Listed here are 17 crystals of three elements with their Young's modulus and elastic constant C13, calculated with PET-MAD-S 1.6 in UPET 0.3.1.

| crystal | Young's modulus (GPa) | C13 (GPa) |
|---|---|---|
| HfWN2 (P-6m2) | 428.6 | 131.6 |
| Ti5C2N3 (R-3m) | 420.7 | 157.8 |
| VMoC2 (P4/mmm) | 360.8 | 119.7 |
| Nb2BP (P6_3/mmc) | 322.8 | 134.4 |
| Hf4SiC3 (P6_3/mmc) | 300.0 | 117.5 |
| Al3CuRu2 (P4/mmm) | 254.3 | 106.8 |
| TaVAl6 (P4/mmm) | 246.9 | 47.4 |
| MgSnN2 (R3m) | 164.5 | 55.6 |
| Ca2Si3B (R32) | 97.0 | 37.2 |
| W3MoS12 (P4/mmm) | 91.7 | 54.1 |
| Cd6Te5Se (P-3m1) | 66.0 | 35.8 |
| VGe2Sb (R3m) | 60.9 | 39.6 |
| Sn3Te2S (I4/mmm) | 51.6 | 10.2 |
| Mg3Hg2Se5 (I-4m2) | 43.3 | 41.3 |
| Hg4Se3S (P3m1) | 39.5 | 34.0 |
| Cd2HgS3 (P3m1) | 37.4 | 43.8 |
| Pb2SbBr (P4/mmm) | 19.4 | 20.4 |

The elastic constant C13 and the Young's modulus tend to rise together. Cd2HgS3 and Cd6Te5Se go against this tendency. The elastic constant C13 of Cd2HgS3 is higher (43.8 GPa against 35.8 GPa), yet its Young's modulus is lower (37.4 GPa against 66.0 GPa). Mg3Hg2Se5 and Ca2Si3B are also an exception. Mg3Hg2Se5 has the higher elastic constant C13 (41.3 GPa against 37.2 GPa), yet its Young's modulus is lower (43.3 GPa against 97.0 GPa). The Young's modulus ranges from 19.4 GPa for Pb2SbBr to 428.6 GPa for HfWN2.